## The band gap and maximum atomic spin moment of crystals of two elements

Calculated band gap and maximum atomic spin moment are given for 6 crystals of two elements. The calculations were done with LDA+U in VASP 6.6.1. Relaxation of the structures was done beforehand, with PBEsol.

| crystal | structure | band gap (eV) | max. spin moment of an atom (μB) |
|---|---|---|---|
| GdNi5 | P6/mmm | 0.000 | 6.936 |
| Gd2O3 | P-4m2 | 1.298 | 6.857 |
| VSe | Cmcm | 1.740 | 2.560 |
| CoO | R-3m | 0.000 | 2.559 |
| NiO | R-3m | 3.188 | 1.687 |
| VO2 | C2/m | 0.000 | 1.077 |

In this table, no clear relation is seen between band gap and maximum atomic spin moment.